The following table gives calculated values for the volume per atom and band gap of 12 crystals that contain oxygen. All values come from PBEsol calculations performed in VASP.

| crystal | structure | volume per atom (Å³) | band gap (eV) |
|---|---|---|---|
| VMn3Cu2O8 | R-3m | 9.8 | 0.0 |
| Li4SO3 | P3m1 | 9.9 | 0.0 |
| YNbSi2O8 | I-4 | 9.9 | 2.8 |
| YAlGa2O6 | R3 | 10.4 | 3.2 |
| Mg2ZrTiO6 | I4/m | 11.3 | 2.5 |
| K2ZnC2O6 | R-3m | 12.0 | 2.9 |
| Mg2Hg2OF6 | Pmmn | 12.8 | 1.9 |
| SrHfTiSnO6 | Pmm2 | 13.1 | 1.5 |
| ZrSnPb2O6 | I4/m | 13.7 | 2.2 |
| Ba2RuO4 | I4/mmm | 14.7 | 0.0 |
| TlCu3O2 | R-3m | 16.4 | 0.0 |
| Rb3GaO3 | C2/m | 19.8 | 2.6 |

At the upper end of the range of volumes per atom stands Rb3GaO3 with 19.8 Å³, and at the lower end VMn3Cu2O8 with 9.8 Å³. The values of the volume per atom and the band gap vary independently of each other in this table, as far as can be seen. A similar volume per atom does not imply a similar band gap: VMn3Cu2O8 and YNbSi2O8 have volumes per atom of 9.8 Å³ and 9.9 Å³ but band gaps of 0.0 eV and 2.8 eV.